### Results for crystals of space group P6_3/mmc: band gaps

The table lists 8 crystals of space group P6_3/mmc with their band gaps. We calculated these values with rVV10, using VASP. The mean atomic mass follows from the composition. It is not an output of the calculations.

```
crystal  mean atomic mass (u)  band gap (eV)
GaAs                    72.32           0.00
PdSe2                   88.12           0.00
HfSe2                  112.14           0.00
Si                      28.09           0.54
GaP                     50.35           0.51
ZrSe2                   83.06           0.00
GaS                     50.89           1.08
InS                     73.44           0.30
```

A higher mean atomic mass usually goes with a smaller band gap in this set. Compare GaS with Si. The mean atomic mass is higher for GaS (50.89 u against 28.09 u). The band gap is larger for GaS (1.08 eV against 0.54 eV). Consider GaP and GaS. Their mean atomic masses are close (50.35 u and 50.89 u). Their band gaps are clearly different (0.51 eV and 1.08 eV).